The table below lists the formation energy, mean nearest-neighbour distance and density of 15 crystals that contain molybdenum. All values were calculated with PBEsol in VASP.

| crystal | structure | formation energy (eV/atom) | mean nearest-neighbour distance (Å) | density (g/cm³) |
|---|---|---|---|---|
| Sr2MoO4 | I4/mmm | −2.62 | 2.120 | 5.757 |
| AlMo3C2 | P6_3/mmc | −0.10 | 2.217 | 7.665 |
| FeMoB2 | Pmc2_1 | −0.44 | 1.984 | 7.912 |
| MnMo | Cmmm | 0.12 | 2.548 | 9.481 |
| MoTeO6 | P2_1/m | −1.39 | 1.853 | 4.850 |
| VMoO5 | I4mm | −2.08 | 1.805 | 3.306 |
| CrMoO6 | P4mm | −1.75 | 1.710 | 3.769 |
| Ta2W3MoB2P2 | Pm | −0.41 | 2.271 | 13.885 |
| Ti2NbMoS8 | C2/m | −1.08 | 2.411 | 4.152 |
| HfMoSi4 | Cmme | −0.49 | 2.610 | 7.369 |
| Re7Mo3 | P3m1 | 0.14 | 2.716 | 17.771 |
| MoSi2C3 | P6_3mc | 0.10 | 1.906 | 4.691 |
| WMoSi4 | P4/nmm | −0.53 | 2.589 | 8.138 |
| Ta2WMo3 | P4/mmm | −0.15 | 2.744 | 14.342 |
| TaMoSi2Ge2 | Cm | −0.39 | 2.644 | 9.061 |

- The highest formation energy in the table belongs to Re7Mo3, with 0.14 eV/atom, and the lowest formation energy to Sr2MoO4, with −2.62 eV/atom.
- Looking down the table, one sees that the density mostly follows the formation energy: crystals with a higher formation energy usually have a higher density.
- A comparison of MoSi2C3 with WMoSi4 runs against this tendency: MoSi2C3 has a higher formation energy (0.10 eV/atom against −0.53 eV/atom), and yet its density, 4.691 g/cm³, is lower than the 8.138 g/cm³ of WMoSi4.

Not all of these crystals are necessarily possible to make. Calculations like these cannot settle that, and some are known only on paper.